We calculated the work function, net spin moment per atom and density of states near the Fermi level of 7 films with (11-20) faces with PBEsol as implemented in CP2K, and the values are collected in the table.

```
crystal,crystal structure,film,work function (eV),net moment per atom (μB),DOS within 0.2 eV of the Fermi level (states/eV per atom)
TiN(11-20),WC type,10.1 Å,3.6,0.000,0.69
V2C(11-20),CdI2 type,5.7 Å,3.9,0.246,0.76
Ta6Cr4C5(11-20),–,"8 Å, Cr at the surface",4.0,0.459,0.68
FeNi(11-20),WC type,6.2 Å,4.0,1.770,0.99
Ta2VN3(11-20),–,"9 Å, V at the surface",4.1,0.270,0.31
MnNiAs2(11-20),–,"7 Å, Mn at the surface",4.3,0.705,0.75
FeNiPt(11-20),P3m1,5.3 Å,4.8,1.336,1.10
```

Of the crystals in the table, FeNi(11-20) had the largest net spin moment per atom (1.770 μB) and TiN(11-20) the smallest net spin moment per atom (0.000 μB). On the whole, the work function and the net spin moment per atom rose together: crystals whose work function was larger mostly also had a larger net spin moment per atom.

Compared with FeNi(11-20), MnNiAs2(11-20) had a larger work function (4.3 eV against 4.0 eV) but a smaller net spin moment per atom (0.705 μB against 1.770 μB), contrary to the trend. A mean net spin moment per atom of 1.270 μB was found for the 3 crystals that contain nickel, against 0.244 μB for the others.